Crystals of two elements and their calculated maximum zone-centre phonon frequency without LO shift and density

For 17 crystals of two elements, I calculated the maximum zone-centre phonon frequency without LO shift and density with r2SCAN+D3(BJ), using the unnamed code. The values are collected below.

```
crystal  structure  max. phonon at Γ, no LO shift (cm⁻¹)  density (g/cm³)
Lu2O3         Ia-3                                   621            9.587
TeO3          R-3c                                   853            6.404
GaN       wurtzite                                   705            6.168
La2O3         Ia-3                                   518            5.923
HfS2          R-3m                                   336            5.876
InTe           R3m                                   206            5.598
InSe           R3m                                   228            5.444
GeO2     CdI2 type                                   621            5.336
GaSe          C2/m                                   313            4.996
InS       P6_3/mmc                                   296            4.604
GaS       P6_3/mmc                                   367            3.920
GaS           C2/m                                   377            3.886
VS2       P6_3/mmc                                   445            3.648
Mg3As2       Pn-3m                                   374            3.221
SiS2     CdI2 type                                   579            2.818
SiS2        P2_1/c                                   606            2.237
C5F4        P2_1/c                                  1686            2.090
```

In this set of crystals, the density and the maximum zone-centre phonon frequency without LO shift do not appear to be related in any clear way.